**Values of formation energy, lattice parameter a and band gap in crystals of space group P2 that contain germanium**

Calculated formation energy, lattice parameter a and band gap (method r2SCAN, code GPAW 26.7.0) are tabulated for 8 crystals of space group P2 that contain germanium.

```json
[
  {"crystal": "ZrSiGeO6", "formation energy (eV/atom)": -2.66, "a (Å)": 5.3267, "band gap (eV)": 5.19},
  {"crystal": "HfSiGeO6", "formation energy (eV/atom)": -2.66, "a (Å)": 5.3341, "band gap (eV)": 5.10},
  {"crystal": "TiSiGeO6", "formation energy (eV/atom)": -2.58, "a (Å)": 5.2926, "band gap (eV)": 4.75},
  {"crystal": "Si10GeSn5", "formation energy (eV/atom)": 0.13, "a (Å)": 5.7843, "band gap (eV)": 0.18},
  {"crystal": "ZrHfTi2Si4Ge4", "formation energy (eV/atom)": -0.45, "a (Å)": 6.1877, "band gap (eV)": 0.00},
  {"crystal": "Si4GeSn3", "formation energy (eV/atom)": 0.14, "a (Å)": 5.8658, "band gap (eV)": 0.00},
  {"crystal": "GeSn3Pb4", "formation energy (eV/atom)": 0.13, "a (Å)": 6.6052, "band gap (eV)": 0.00},
  {"crystal": "HfTiSi2Ge2", "formation energy (eV/atom)": -0.43, "a (Å)": 6.1736, "band gap (eV)": 0.00}
]
```

The lattice parameter a ranges from 5.2926 Å for TiSiGeO6 to 6.6052 Å for GeSn3Pb4. A larger lattice parameter a mostly goes with a smaller band gap.

Compare ZrSiGeO6 and TiSiGeO6: lattice parameter a 5.3267 Å and 5.2926 Å, band gap 5.19 eV and 4.75 eV. Despite the larger lattice parameter a, ZrSiGeO6 has the larger band gap. Averaged over the 3 crystals that contain oxygen, the lattice parameter a is 5.3178 Å, against 6.1233 Å for the rest. TiSiGeO6 5.2926 Å, ZrSiGeO6 5.3267 Å, HfSiGeO6 5.3341 Å: with one element moving down its group, the lattice parameter a grows at every step. Calculations of this kind say nothing about synthesisability. Some of the crystals listed are known only on paper.